**Results for crystals of space group Pm: volume per atom, density and shear modulus**

Each of the 14 crystals of space group Pm in the table was calculated with MACE-MPA-0 in MACE, and the table gives the resulting volume per atom, density and shear modulus.

| crystal | volume per atom (Å³) | density (g/cm³) | shear modulus (GPa) |
|---|---|---|---|
| InCu3Ag2Sn2 | 18.8 | 8.39 | 10.81 |
| GeSn6C | 28.8 | 5.74 | 13.63 |
| Li2Al2SeS3 | 21.1 | 2.38 | 18.53 |
| Si5Ge5Pb2 | 24.8 | 5.13 | 26.30 |
| AlGa2SbAs2 | 25.5 | 4.76 | 28.57 |
| Al2Ga2SbAs3 | 24.8 | 4.51 | 30.32 |
| NiPtSi | 13.1 | 11.89 | 50.55 |
| Fe3Pd5 | 14.5 | 10.05 | 54.87 |
| Ni6PtIrSi8 | 12.8 | 7.79 | 72.82 |
| V4Ni4Si3Ge | 12.4 | 6.64 | 78.71 |
| Co2IrRuSi4 | 12.9 | 8.42 | 94.77 |
| TiSiSn2O8 | 10.9 | 5.60 | 102.30 |
| LaLu2YB16 | 10.2 | 6.10 | 123.02 |
| TaCo3Ir3Mo | 13.5 | 15.87 | 134.65 |

The highest shear modulus in the table belongs to TaCo3Ir3Mo (134.65 GPa), the lowest to InCu3Ag2Sn2 (10.81 GPa). In most pairs of crystals, the one with the higher shear modulus has the smaller volume per atom. A departure from this pattern is seen for AlGa2SbAs2 and InCu3Ag2Sn2. Their shear moduli are 28.57 GPa and 10.81 GPa, so AlGa2SbAs2 has the higher shear modulus, but the volumes per atom are 25.5 Å³ and 18.8 Å³, so the volume per atom of AlGa2SbAs2 is larger. Averaged over the 3 crystals that contain iridium, the shear modulus is 100.75 GPa, while the remaining crystals average 48.87 GPa.